Table of shear modulus and elastic constant C11 for crystals that contain yttrium

The shear modulus and elastic constant C11 given here for 13 crystals that contain yttrium are results of optB88-vdW calculations carried out with CP2K.

```
crystal            shear modulus (GPa)  C11 (GPa)
YAl (CsCl type)                     32      80.07
YAlInN3 (P3m1)                      72     287.73
YZn (CsCl type)                     32      92.21
YAg (CsCl type)                     29     101.37
YS (rock salt)                      46     250.77
YIn (CsCl type)                     20      67.71
YH2 (fluorite)                      55     141.54
YIn3 (Cu3Au type)                   24      84.55
YScAlN3 (P3m1)                     108     347.03
YCd (CsCl type)                     27      79.59
YPb3 (Cu3Au type)                    7      48.21
Y2Ge2Te5 (P-3m1)                    19      71.16
YGaN2 (P-4m2)                       33     209.18
```

A shear modulus of 108 GPa is calculated for YScAlN3, the highest value in the table. The lowest, 7 GPa, belongs to YPb3. The shear modulus mostly increases along with the elastic constant C11.

YAg does not follow this tendency. Compared with YAl, it has the higher elastic constant C11 (101.37 GPa against 80.07 GPa), but the lower shear modulus (29 GPa against 32 GPa). Averaged over the 3 crystals that contain nitrogen, the shear modulus is 71 GPa. Over the other crystals it is 29 GPa.